### Calculated minimum direct gaps of crystals of space group I-4m2

We calculated the minimum direct gaps of 13 crystals of space group I-4m2 at the PBE0 level with VASP 6.6.1. The values are listed in the table below. Prior to these calculations, the geometries were optimised with PBEsol. We note that the mean atomic mass follows from the composition and was not computed.

\begin{tabular}{lrr}
\hline
crystal & mean atomic mass (u) & minimum direct gap (eV) \\
\hline
ZrHfSi2O8 & 37.82 & 7.809 \\
ZrHfO4 & 55.62 & 6.741 \\
ZrGeO4 & 37.98 & 5.934 \\
LuTaO4 & 69.99 & 5.210 \\
ZrHfSi2S8 & 48.53 & 3.524 \\
Al3AsP2 & 36.30 & 3.283 \\
YSc2InN4 & 43.71 & 2.523 \\
ZrHfSi2Se8 & 79.80 & 2.471 \\
AlB2As3 & 45.56 & 2.082 \\
In3AsP2 & 80.22 & 1.645 \\
Al3Ga2In2Sb7 & 93.03 & 1.645 \\
AlGa4As4N & 61.96 & 1.587 \\
MgHg4Te5 & 146.47 & 0.780 \\
\hline
\end{tabular}

In most cases, a crystal whose minimum direct gap is larger has a mean atomic mass that is lower. The trend does not hold for ZrHfO4 and Al3AsP2. The minimum direct gap is larger for ZrHfO4 (6.741 eV) than for Al3AsP2 (3.283 eV), but the mean atomic mass of ZrHfO4, 55.62 u, is higher than the 36.30 u of Al3AsP2. Another such case involves LuTaO4 and AlB2As3. Here LuTaO4 has the larger minimum direct gap (5.210 eV versus 2.082 eV), whereas its mean atomic mass (69.99 u) is higher than that of AlB2As3 (45.56 u). In the series ZrHfSi2O8 7.809 eV, ZrHfSi2S8 3.524 eV, ZrHfSi2Se8 2.471 eV, only one element is replaced by the next heavier member of its group, and the minimum direct gap diminishes with every substitution.